### Films with (0001) faces: density of states near the Fermi level and maximum atomic spin moment

The table holds 6 films with (0001) faces with their density of states near the Fermi level and maximum atomic spin moment, all calculated with LDA using SIESTA 5.4.2.

```
crystal         crystal structure                     film  DOS within 0.2 eV of the Fermi level (states/eV per atom)  max. spin moment of an atom (μB)
Co(0001)                        –  10 Å, Co at the surface                                                        1.0                             1.633
Co3Pd2(0001)                    –  10 Å, Pd at the surface                                                        1.1                             1.711
CoNi2(0001)             CdI2 type                   12.0 Å                                                        1.3                             1.581
Ti9In2Sn(0001)                  –   7 Å, In at the surface                                                        1.7                             0.624
Ti9SnPb2(0001)                  –   7 Å, Pb at the surface                                                        2.0                             0.004
Zr2Ti9Sn(0001)                  –   7 Å, Zr at the surface                                                        2.2                             0.004
```

Of all rows, Zr2Ti9Sn(0001) shows the highest density of states near the Fermi level, at 2.2 states/eV per atom. The lowest density of states near the Fermi level belongs to Co(0001), at 1.0 states/eV per atom. I see a tendency for the density of states near the Fermi level to be lower where the maximum atomic spin moment is larger. One exception is Co3Pd2(0001): its maximum atomic spin moment is larger than that of Co(0001) (1.711 μB against 1.633 μB), yet its density of states near the Fermi level is higher (1.1 states/eV per atom against 1.0 states/eV per atom). Taking only the 3 crystals that contain titanium, I get a mean density of states near the Fermi level of 2.0 states/eV per atom. The others give 1.1 states/eV per atom.